**Calculated net spin moment per atom and band gap on the k-point mesh of crystals of four elements**

Below are the net spin moment per atom and band gap on the k-point mesh of 7 crystals of four elements, as calculated using r2SCAN in VASP 6.6.1. The geometries used here are those obtained from an earlier relaxation with PBE+U. Zero stands for any gap under 0.1 eV. The mean atomic mass is derived from the formula, not from the calculations.

\begin{tabular}{lrrr}
\hline
crystal & mean atomic mass (u) & net moment per atom (μB) & gap on the k-point mesh (eV) \\
\hline
Ni3PbTeO8 (Fdd2) & 49 & 0.000 & 0.2 \\
Cs2RbNi2F7 (I4/mmm) & 50 & 0.000 & 3.1 \\
RbVAgF6 (Imma) & 40 & 0.111 & 0.0 \\
CsNa2NiF5 (P4/mbm) & 37 & 0.222 & 1.0 \\
VCdCoO4 (Pmmn) & 41 & 0.571 & 0.6 \\
MnCu2SiO4 (Pc) & 34 & 0.625 & 0.9 \\
Mn2NiCu3O6 (C2/m) & 38 & 0.750 & 0.0 \\
\hline
\end{tabular}

The 4 crystals that contain oxygen have a mean net spin moment per atom of 0.486 μB, against 0.111 μB for the remainder. The data suggest that the mean atomic mass is generally lower for crystals with a larger net spin moment per atom. Compare VCdCoO4 with RbVAgF6: net spin moment per atom 0.571 μB against 0.111 μB, mean atomic mass 41 u against 40 u. Here the larger net spin moment per atom comes with a higher mean atomic mass, contrary to the tendency.